# Young's modulus, density and transverse speed of sound for a set of crystals that contain nitrogen

The calculations used SevenNet-l3i5 in SevenNet 0.13.0 and cover 9 crystals that contain nitrogen. For each, the table gives the Young's modulus, density and transverse speed of sound.

| crystal | Young's modulus (GPa) | density (g/cm³) | transverse speed of sound (km/s) |
|---|---|---|---|
| ZrHfN (Cmmm) | 151.9 | 9.836 | 2.381 |
| Hf3Ti5N8 (P4/mmm) | 342.6 | 8.764 | 3.896 |
| Ti4NbN5 (C2/m) | 346.9 | 5.964 | 4.707 |
| Sc3In2N5 (C2/m) | 239.1 | 5.912 | 3.975 |
| AlGaInN3 (P2_1) | 205.8 | 5.573 | 3.792 |
| Sc2AlInN4 (Cmmm) | 294.3 | 5.357 | 4.681 |
| Sc5Al2N7 (C2/m) | 331.9 | 4.172 | 5.657 |
| Ti2N2O (I4/mmm) | 86.0 | 3.227 | 3.063 |
| AlN (wurtzite) | 288.7 | 3.202 | 5.989 |

In most cases, the crystals with the higher transverse speed of sound also have the higher Young's modulus. AlN and Hf3Ti5N8 run against this tendency. AlN has the higher transverse speed of sound of the two (5.989 km/s against 3.896 km/s), yet its Young's modulus is lower (288.7 GPa against 342.6 GPa). The Young's modulus is highest for Ti4NbN5 and lowest for Ti2N2O.